# Minimum optical phonon frequency, minimum direct gap, elastic constant C12 and lattice parameter a of crystals of space group P-4m2

The table lists the minimum optical phonon frequency, minimum direct gap, elastic constant C12 and lattice parameter a of 10 crystals of space group P-4m2, calculated with LDA in GPAW 26.7.0.

| crystal | min. optical phonon at Γ (cm⁻¹) | minimum direct gap (eV) | C12 (GPa) | a (Å) |
|---|---|---|---|---|
| MgHgSe2 | 37.0 | 0.59 | 35.9 | 4.26 |
| ZnCdTe2 | 44.6 | 0.87 | 27.4 | 4.36 |
| InAlSb2 | 49.0 | 0.61 | 24.6 | 4.43 |
| CsRbMgSe2 | 51.6 | 1.73 | 25.8 | 4.82 |
| MgHgS2 | 54.6 | 1.10 | 43.7 | 4.07 |
| BeHgS2 | 70.9 | 1.12 | 42.9 | 3.66 |
| Al2SbAs | 75.8 | 0.66 | 27.5 | 4.15 |
| Na2MgZnAs2 | 100.7 | 0.56 | 12.5 | 4.16 |
| GaAlP2 | 117.7 | 1.54 | 38.4 | 3.85 |
| TiSiC2 | 259.2 | 0.30 | 72.8 | 3.16 |

Of all entries, TiSiC2 has the highest elastic constant C12, at 72.8 GPa, and Na2MgZnAs2 the lowest, at 12.5 GPa. Where the lattice parameter a is larger, the elastic constant C12 is mostly lower. ZnCdTe2 goes against this: its lattice parameter a is larger than that of Na2MgZnAs2 (4.36 Å against 4.16 Å), yet its elastic constant C12 is higher (27.4 GPa against 12.5 GPa).